The net spin moment per atom, product of resistivity and mean free path and density of crystals of three elements

Each row of the table is one of 12 crystals of three elements, with its net spin moment per atom, product of resistivity and mean free path and density as obtained from PBEsol calculations in VASP 6.6.1.

```
crystal,structure,net moment per atom (μB),resistivity × mean free path (×10⁻¹⁶ Ω m²),density (g/cm³)
CrAlFe2,Heusler,0.24,15.037,7.23
CaCo2As2,I4/mmm,0.24,13.900,6.48
Mn3GaC,Pm-3m,0.78,11.559,7.69
Mn3InC,Pm-3m,0.86,11.537,8.42
AlCo2Ag,Heusler,0.33,8.796,8.41
MnNi2Sn,Heusler,0.98,8.765,9.12
TaAlCo2,P4/mmm,0.34,8.444,10.85
CoCu2Ag,R3m,0.41,8.269,9.68
FeCoPt,P3m1,1.54,6.664,13.63
CoNi2Cu,R3m,0.65,6.400,9.40
CoNiPd2,P2/m,0.83,6.181,10.77
CoNiRu2,P-6m2,0.19,6.001,11.12
```

The density mostly runs against the product of resistivity and mean free path, so that a larger product of resistivity and mean free path tends to come with a lower density. One exception is TaAlCo2 compared with CoNi2Cu: its product of resistivity and mean free path is larger, 8.444 ×10⁻¹⁶ Ω m² against 6.400 ×10⁻¹⁶ Ω m², but its density of 10.85 g/cm³ is higher than the 9.40 g/cm³ of CoNi2Cu.